Computed gap between filled and empty levels, distance to the site's neighbours, change in volume per atom and substitution energy for point defects in crystals that contain oxygen

The table below lists the gap between filled and empty levels, distance to the site's neighbours, change in volume per atom and substitution energy of 8 point defects in crystals that contain oxygen, calculated with BEEF-vdW in VASP 6.6.1.

\begin{tabular}{lrrrrrr}
\hline
crystal & crystal structure & defect & gap between filled and empty levels (eV) & mean distance to neighbours (Å) & change in volume (\%) & substitution energy (eV) \\
\hline
SiO2 & P3\_221 & Cd-doped, cell of 54 atoms & 0.1 & 2.11 & 3.033 & 10.54 \\
TiO2 & I4\_1/amd & Pd-doped, cell of 30 atoms & 1.5 & 2.02 & 0.836 & 9.22 \\
SrTiO3 & I4/mcm & Pb-doped, cell of 40 atoms & 1.9 & 2.14 & 2.967 & 7.94 \\
MgAl2O4 & Cmcm & S-doped, cell of 70 atoms & 3.8 & 2.22 & 2.471 & 5.74 \\
ZnO & wurtzite & Te-doped, cell of 36 atoms & 0.0 & 2.37 & 3.471 & 4.12 \\
Y2Si2O7 & C2/m & Sr-doped, cell of 33 atoms & 0.0 & 2.57 & 2.607 & 3.88 \\
GaInO3 & P6\_3/mmc & Ni-doped, cell of 40 atoms & 0.0 & 1.95 & -0.250 & 3.63 \\
SrRu2O6 & P-31m & P-doped, cell of 27 atoms & 0.0 & 1.94 & 1.842 & 2.04 \\
\hline
\end{tabular}

Compare the gap between filled and empty levels and substitution energy columns: a larger gap between filled and empty levels tends to go with a higher substitution energy. One pair that goes against it is S-doped MgAl2O4 (gap between filled and empty levels 3.8 eV, substitution energy 5.74 eV) and Cd-doped SiO2 (gap between filled and empty levels 0.1 eV, substitution energy 10.54 eV). S-doped MgAl2O4 has the larger gap between filled and empty levels, yet its substitution energy is lower.